The following table covers 13 crystals that contain vanadium. Their density, volume per atom and density of states near the Fermi level are not measured values but results of r2SCAN+rVV10 calculations that I carried out with VASP. I obtained the mean atomic mass from the formula, not from the calculations.

```
crystal     structure  density (g/cm³)  volume per atom (Å³)  DOS within 0.2 eV of the Fermi level (states/eV per atom)  mean atomic mass (u)
VCrSe2S2         P3m1             4.92                 18.27                                                       0.11                    54
VWSe2S2         P-6m2             6.60                 19.16                                                       0.24                    76
VPt2Te6          C2/m             8.63                 25.81                                                       0.34                   134
V2Si3Ge          Amm2             5.50                 13.01                                                       0.40                    43
VSi2             Fddd             4.75                 12.47                                                       0.42                    36
VIr3       Cu3Au type            18.84                 13.83                                                       0.48                   157
Nb2V2MoC5        R-3m             7.28                 10.13                                                       0.51                    44
VWSi2            Pmm2             8.75                 13.81                                                       0.52                    73
VSnSe2S2        P-6m2             5.19                 20.89                                                       0.64                    65
VPb3            Pm-3n            10.55                 26.46                                                       0.66                   168
TaV3N4           R-3m             8.81                  9.19                                                       0.73                    49
V2TeI2O          P4mm             6.02                 22.96                                                       0.91                    83
VMoP2Br2        P-6m2             4.75                 21.50                                                       1.01                    61
```

Where one crystal has a larger volume per atom than another, its mean atomic mass is in most cases higher too. The tendency does not hold for VMoP2Br2 and VIr3. The volume per atom is 21.50 Å³ for VMoP2Br2 and 13.83 Å³ for VIr3, so it is larger for VMoP2Br2, whereas the mean atomic mass of VMoP2Br2 (61 u) is lower than that of VIr3 (157 u). VCrSe2S2 and VWSi2 also depart from the tendency. Although the volume per atom of VCrSe2S2 is larger, at 18.27 Å³ compared with 13.81 Å³ for VWSi2, its mean atomic mass (54 u) is lower than that of VWSi2 (73 u). Although the volume per atom is almost equal for VIr3 (13.83 Å³) and VWSi2 (13.81 Å³), the mean atomic mass is 157 u for VIr3 and 73 u for VWSi2. Among these crystals, the volume per atom reaches its maximum of 26.46 Å³ for VPb3 and its minimum of 9.19 Å³ for TaV3N4.